For 6 crystals of space group Pmm2 that contain hafnium, the lattice parameter a and formation energy were calculated in SIESTA at the WC level and are listed below.

```
crystal,a (Å),formation energy (eV/atom)
HfNbW2C4,3.004,-0.18
LuZrHf2,3.218,0.03
YZrHf2,3.243,0.09
HfTi3Si2Ge2,3.711,-0.53
HfWO5,3.851,-2.66
ZrHf2Pb3O9,4.117,-2.67
```

Crystals with a higher formation energy mostly have a smaller lattice parameter a, though not in every case. Compare YZrHf2 with HfNbW2C4. The formation energy of YZrHf2 is higher (0.09 eV/atom against -0.18 eV/atom), yet its lattice parameter a (3.243 Å) is larger than that of HfNbW2C4 (3.004 Å). The largest lattice parameter a in the table belongs to ZrHf2Pb3O9 (4.117 Å), the smallest to HfNbW2C4 (3.004 Å).